**Elemental crystals, computed density of states near the Fermi level, linear thermal expansion coefficient at 300 K and Fermi velocity**

This entry records calculated density of states near the Fermi level, linear thermal expansion coefficient at 300 K and Fermi velocity for 10 elemental crystals. All values were obtained with LDA as implemented in VASP.

| crystal | DOS within 0.2 eV of the Fermi level (states/eV per atom) | linear thermal expansion at 300 K (×10⁻⁶/K) | mean Fermi velocity (×10⁵ m/s) |
|---|---|---|---|
| Au (fcc) | 0.28 | 13.45 | 13.454 |
| Ag (fcc) | 0.26 | 15.00 | 14.366 |
| Cu (fcc) | 0.29 | 13.23 | 11.188 |
| Y (hcp) | 1.94 | 6.38 | 2.589 |
| Rh (fcc) | 1.22 | 7.26 | 6.461 |
| Tc (fcc) | 1.07 | 7.75 | 7.118 |
| Pb (fcc) | 0.48 | 22.01 | 14.682 |
| Pd (P6_3/mmc) | 2.08 | 9.74 | 2.480 |
| Y (fcc) | 1.36 | 9.41 | 3.979 |
| Mn (fcc) | 1.42 | 8.69 | 4.285 |

There is a general tendency for the linear thermal expansion coefficient at 300 K to be larger in crystals whose Fermi velocity is higher. Rh and Pd run against this tendency. Rh has the higher Fermi velocity of the two (6.461 ×10⁵ m/s against 2.480 ×10⁵ m/s), yet its linear thermal expansion coefficient at 300 K is smaller (7.26 ×10⁻⁶/K against 9.74 ×10⁻⁶/K). Pb shows the largest linear thermal expansion coefficient at 300 K, 22.01 ×10⁻⁶/K, whereas Y (hcp) shows the smallest, 6.38 ×10⁻⁶/K.